**The band gap, mean nearest-neighbour distance and formation energy of crystals of space group R3m that contain arsenic compared**

Consider the 13 crystals of space group R3m that contain arsenic in the table below, whose band gap, mean nearest-neighbour distance and formation energy have been obtained from r2SCAN+D3(BJ) calculations run in VASP 6.6.1. Only the mean atomic mass does not stem from the calculations, since the formula already determines it.

\begin{tabular}{lrrrr}
\hline
crystal & band gap (eV) & mean atomic mass (u) & mean nearest-neighbour distance (Å) & formation energy (eV/atom) \\
\hline
InBBiAs & 0.000 & 102 & 2.33 & 0.2426 \\
Bi7As & 0.000 & 192 & 2.93 & 0.0227 \\
GePbAs2 & 0.000 & 107 & 2.50 & 0.0703 \\
SiPbAs2 & 0.192 & 96 & 2.44 & 0.0523 \\
BiAsTe2Se & 0.426 & 124 & 2.92 & -0.1701 \\
Sc4SbAs3Te4Se8 & 0.483 & 83 & 2.72 & -0.8488 \\
SnPbAs2 & 0.531 & 119 & 2.65 & -0.0092 \\
BiAsTeSe2 & 0.542 & 114 & 2.84 & -0.1614 \\
In5As2P3 & 0.582 & 82 & 2.57 & -0.3568 \\
Al4In3As3P4 & 1.244 & 57 & 2.44 & -0.4975 \\
Al3In2As5 & 1.323 & 69 & 2.48 & -0.4836 \\
Al4AsP3 & 1.637 & 34 & 2.37 & -0.6900 \\
Al2AsP & 1.695 & 40 & 2.38 & -0.6572 \\
\hline
\end{tabular}

Consider SiPbAs2 0.192 eV, GePbAs2 0.000 eV, SnPbAs2 0.531 eV. Although one element simply moves down its group, the band gap follows no steady trend. The band gap and the formation energy tend to move in opposite directions: where the band gap is larger, the formation energy is usually lower. One exception is Al3In2As5 compared with Sc4SbAs3Te4Se8. Its band gap of 1.323 eV exceeds the 0.483 eV of Sc4SbAs3Te4Se8, while its formation energy of -0.4836 eV/atom is higher than the -0.8488 eV/atom of Sc4SbAs3Te4Se8. It should be kept in mind that such calculations cannot tell us whether every one of these crystals can be made. Some are known only on paper.